Distance to the site's neighbours, maximum atomic spin moment and change in volume per atom of point defects in crystals that contain oxygen

Here we look at 16 point defects in crystals that contain oxygen. Their distance to the site's neighbours, maximum atomic spin moment and change in volume per atom were calculated with PBEsol in VASP and are given in the table.

```
crystal,crystal structure,defect,mean distance to neighbours (Å),max. spin moment of an atom (μB),change in volume (%)
BaCoO3,P6_3/mmc,25% Sr,2.84,0.778,-2.077
Sc2FeSO3,P-6m2,"P-doped, cell of 28 atoms",2.64,3.430,1.042
LaNbO4,I4_1/a,25% Ce,2.45,0.923,-0.849
LaTaO4,Cmc2_1,6.25% P,2.45,0.287,3.142
Mg2CdO3,C2/m,5.56% P,2.42,0.236,4.992
Y2Sc4O9,R3,11.1% N,2.35,0.468,0.648
CsAgO,I4/mmm,"P-doped, cell of 36 atoms",2.28,0.270,3.771
ScAlO3,R3c,12.5% Pb,2.27,0.259,6.089
MgZnCdO3,P2_1/m,"Cu-doped, cell of 24 atoms",2.22,0.543,-2.165
Ba2TiPbO6,Fm-3m,4.17% N,2.07,0.472,0.537
Al3GaO6,R3,"Ti-doped, cell of 40 atoms",2.03,0.859,0.675
CaSiO3,P-1,"In-doped, cell of 30 atoms",2.01,0.133,4.967
Mg4TiSiO8,P3m1,12.5% F,2.01,0.810,1.796
BaSrTi2O6,Amm2,"N-doped, cell of 30 atoms",1.99,0.458,1.013
Mg2SiO4,spinel,"Ga-doped, cell of 28 atoms",1.86,0.130,2.953
ScBO3,R-3c,"Ge-doped, cell of 40 atoms",1.80,0.330,1.995
```

Of the crystals in the table, P-doped Sc2FeSO3 has the largest maximum atomic spin moment, at 3.430 μB, and Ga-doped Mg2SiO4 has the smallest maximum atomic spin moment, at 0.130 μB. On the whole, the change in volume per atom goes down as the maximum atomic spin moment goes up: where the maximum atomic spin moment is larger, the change in volume per atom tends to be smaller. The tendency does not hold everywhere. Compare P-doped Sc2FeSO3 and Cu-doped MgZnCdO3: the maximum atomic spin moment is 3.430 μB for P-doped Sc2FeSO3 and 0.543 μB for Cu-doped MgZnCdO3, while the change in volume per atom is 1.042 % for P-doped Sc2FeSO3 and -2.165 % for Cu-doped MgZnCdO3, so the change in volume per atom of P-doped Sc2FeSO3 is larger. A similar exception appears for Mg4TiSiO8 with 12.5% F and Y2Sc4O9 with 11.1% N. Here the maximum atomic spin moment of Mg4TiSiO8 with 12.5% F is larger, 0.810 μB against 0.468 μB for Y2Sc4O9 with 11.1% N, but the change in volume per atom of Mg4TiSiO8 with 12.5% F is larger: 1.796 % compared with 0.648 %.